**Minimum direct gap, electron affinity and ionisation energy of films that contain antimony**

Here are 12 films that contain antimony, and for each one we've got the minimum direct gap, electron affinity and ionisation energy, computed with HSE06 using VASP. For the structures, we started from ones relaxed with PBE.

| crystal | crystal structure | film | minimum direct gap (eV) | electron affinity (eV) | ionisation energy (eV) |
|---|---|---|---|---|---|
| InSb(110) | zinc blende | 4.7 Å | 1.952 | 3.528 | 5.21 |
| In4SbAsP2(11-20) | – | 9 Å, As at the surface | 1.401 | 3.942 | 5.34 |
| AlInBiSb(11-20) | R3m | 6.9 Å | 0.831 | 4.337 | 4.84 |
| Ga3SbP2(010) | Imm2 | 18.2 Å | 1.384 | 3.773 | 4.93 |
| Al5SbAs3P(010) | Imm2 | 6.1 Å | 0.881 | 4.910 | 5.34 |
| AlGa2SbP2(11-20) | P3m1 | 4.1 Å | 2.572 | 3.398 | 5.91 |
| GaIn2Sb3(010) | Imm2 | 13.8 Å | 0.855 | 3.957 | 4.81 |
| ZnSnSb2(110) | I-42d | 6.8 Å | 0.815 | 4.586 | 4.91 |
| In3SbP2(11-20) | P3m1 | 8.7 Å | 1.544 | 3.775 | 5.32 |
| AlGaSbAs(11-20) | R3m | 8.5 Å | 1.582 | 3.762 | 5.30 |
| Ga2SbAs(11-20) | P3m1 | 8.5 Å | 1.707 | 3.628 | 5.30 |
| Al2GaSb3(11-20) | P3m1 | 6.6 Å | 0.935 | 4.624 | 5.23 |

Crystals with a larger minimum direct gap mostly have a smaller electron affinity. It doesn't hold for Al5SbAs3P(010) compared with AlInBiSb(11-20). Its minimum direct gap is larger (0.881 eV against 0.831 eV), yet its electron affinity, at 4.910 eV, is larger than that of AlInBiSb(11-20), at 4.337 eV. The range of minimum direct gap runs from 0.815 eV for ZnSnSb2(110) up to 2.572 eV for AlGa2SbP2(11-20).